# Crystals that contain oxygen: density, effective hole mass and effective electron mass

In this section we compare 12 crystals that contain oxygen. With PBE in CP2K 2026.2, we calculate their density, effective hole mass and effective electron mass, which the table lists.

| crystal | density (g/cm³) | hole mass (mₑ) | electron mass (mₑ) |
|---|---|---|---|
| ZrAl2PbO6 (Imm2) | 6.801 | 1.224 | 1.09 |
| MgZnGe2O6 (R3) | 5.279 | 2.029 | 0.25 |
| MgTa2O6 (P4_2/mnm) | 7.663 | 1.916 | 1.57 |
| LiNbO3 (R-3c) | 4.458 | 1.905 | 0.57 |
| HfSi2GeO8 (P222_1) | 5.625 | 2.060 | 0.44 |
| Al3GaO6 (R3) | 4.506 | 1.816 | 0.37 |
| ZrHfGe2O8 (I-4m2) | 6.264 | 2.306 | 0.49 |
| TiGe2SnO6 (R3m) | 5.012 | 2.292 | 1.33 |
| TiGeO4 (Pmmm) | 4.950 | 1.859 | 0.41 |
| MoPbO4 (I4_1/a) | 6.463 | 1.432 | 1.01 |
| TaVO5 (Cm) | 5.605 | 2.216 | 3.49 |
| HfSi2GeO8 (Cmm2) | 6.258 | 1.753 | 0.38 |

Of all the crystals here, ZrHfGe2O8 shows the largest effective hole mass, at 2.306 mₑ, while ZrAl2PbO6 shows the smallest effective hole mass, at 1.224 mₑ. The effective electron mass does not follow the effective hole mass in any clear way here. The 6 crystals that contain germanium have a mean effective hole mass of 2.050 mₑ, while the others average 1.752 mₑ.

These calculations cannot tell whether every crystal here can actually be made. Some exist only on paper.